Below are the maximum zone-centre phonon frequency without LO shift and elastic constant C13 of 8 crystals of space group R-3. All values come from calculations with SevenNet-0 in SevenNet.

```
crystal    max. phonon at Γ, no LO shift (cm⁻¹)  C13 (GPa)
CaHgC2O6                                1361.68       58.6
SnPbB2O6                                1145.29       72.2
MnSiO3                                   760.18       90.3
La2AlInO6                                668.28       88.6
La2HfPbO6                                621.28       34.3
La2TiPbO6                                611.93       44.5
La2ZrPbO6                                608.43       40.6
NbCo10Mo                                 256.42      131.7
```

Comparing the elastic constant C13 with the maximum zone-centre phonon frequency without LO shift, no clear pattern appears in these data. The highest maximum zone-centre phonon frequency without LO shift belongs to CaHgC2O6, at 1361.68 cm⁻¹. The lowest maximum zone-centre phonon frequency without LO shift belongs to NbCo10Mo, at 256.42 cm⁻¹.